**Computed linear thermal expansion coefficient at 300 K, heat capacity at 300 K, entropy at 298 K and shear modulus across crystals of space group Im-3m**

Using VASP and PBEsol, we calculated the linear thermal expansion coefficient at 300 K, heat capacity at 300 K, entropy at 298 K and shear modulus of 10 crystals of space group Im-3m, and the table that follows lists them for each crystal.

```
crystal,linear thermal expansion at 300 K (×10⁻⁶/K),isobaric heat capacity at 300 K (J/(K·mol of atoms)),entropy at 298 K (J/(K·mol of atoms)),shear modulus (GPa)
Ti4FeRe3,6,23.50,28.4,99
Al4RuOs3,7,22.93,27.1,124
Ru3OsSi4,8,22.41,23.9,124
Al4Ru3Os,8,22.95,26.0,118
Al4CoRu3,8,22.77,24.4,113
ZnAl3Rh4,9,22.95,26.2,113
Zn3AlRh4,10,23.90,30.1,95
Al4Ni3Pt,12,23.41,28.9,68
Mg4AuRh3,13,23.52,30.4,58
YSc3Ag4,14,25.36,43.4,32
```

Crystals with a higher shear modulus tend to have a lower entropy at 298 K. Contrary to this tendency, Al4RuOs3 has a higher shear modulus than Al4CoRu3 (124 GPa against 113 GPa), while its entropy at 298 K is higher (27.1 J/(K·mol of atoms) against 24.4 J/(K·mol of atoms)). Grouping the crystals gives the following means for the shear modulus: 120 GPa for the 4 that contain ruthenium, and 78 GPa for the remainder.